**Calculated outward shift of the neighbours and defect formation energy of point defects in crystals that contain tellurium**

The following table gives the outward shift of the neighbours and defect formation energy of 17 point defects in crystals that contain tellurium, as calculated with PBEsol in GPAW.

| crystal | crystal structure | defect | mean outward shift of neighbours (Å) | defect formation energy (eV) |
|---|---|---|---|---|
| GeSnTeS | R3m | S-on-Te antisite, cell of 28 atoms | −0.18 | −0.243 |
| Ge3TeSeS | Cm | S-on-Se antisite, cell of 24 atoms | −0.05 | −0.029 |
| MnBi2Te4 | – | Bi-on-Mn antisite, sheet, cell of 28 atoms | 0.22 | 0.070 |
| Ge6TeSe2S3 | P3m1 | Te-on-S antisite (site 2 of 3), cell of 36 atoms | 0.15 | 0.654 |
| GaCuTeS | R3m | Te-on-S antisite, cell of 28 atoms | 0.23 | 0.661 |
| CrGeTe3 | – | Te-on-Cr antisite, sheet, cell of 30 atoms | 0.26 | 1.100 |
| GeBiSbTe4 | – | Sb vacancy, sheet, cell of 27 atoms | −0.11 | 1.113 |
| GeTe | rock salt | Te-on-Ge antisite, cell of 32 atoms | 0.11 | 1.131 |
| ScBiSb2Te6 | – | Te vacancy (site 2 of 6), sheet, cell of 19 atoms | −0.09 | 1.438 |
| GeSb2Te4 | – | Te vacancy (next to 6 Sb), sheet, cell of 27 atoms | −0.17 | 1.647 |
| SnTe | R-3m | Sn-on-Te antisite, +0.75% biaxial strain in the (0001) plane, cell of 32 atoms | −0.09 | 1.788 |
| InBi2SbTe6 | – | Bi vacancy (site 1 of 2), sheet, cell of 19 atoms | 0.01 | 1.879 |
| HfTaTe2S2 | – | Te vacancy, sheet, cell of 35 atoms | 0.40 | 1.994 |
| SrBi2Te4 | – | Bi vacancy, sheet, cell of 27 atoms | 0.14 | 2.315 |
| Cd3Te2Se | I-4m2 | Cd vacancy (next to 4 Te), cell of 29 atoms | −0.34 | 2.537 |
| ZnCd5Te6 | P31m | Te vacancy (site 1 of 3), cell of 35 atoms | −0.32 | 2.581 |
| SrGa2Te4 | Cccm | Sr vacancy, cell of 27 atoms | −0.04 | 5.279 |

The defect formation energy was highest for the Sr vacancy in SrGa2Te4, at 5.279 eV, and lowest for the S-on-Te antisite in GeSnTeS, at −0.243 eV. Within this set of crystals, the outward shift of the neighbours and the defect formation energy showed no clear connection. Separating the 5 crystals that contain sulfur from the others gave a mean defect formation energy of 0.607 eV for the former and 1.907 eV for the latter. The defects were treated as neutral, and their energies referred to atoms exchanged with the pure elements.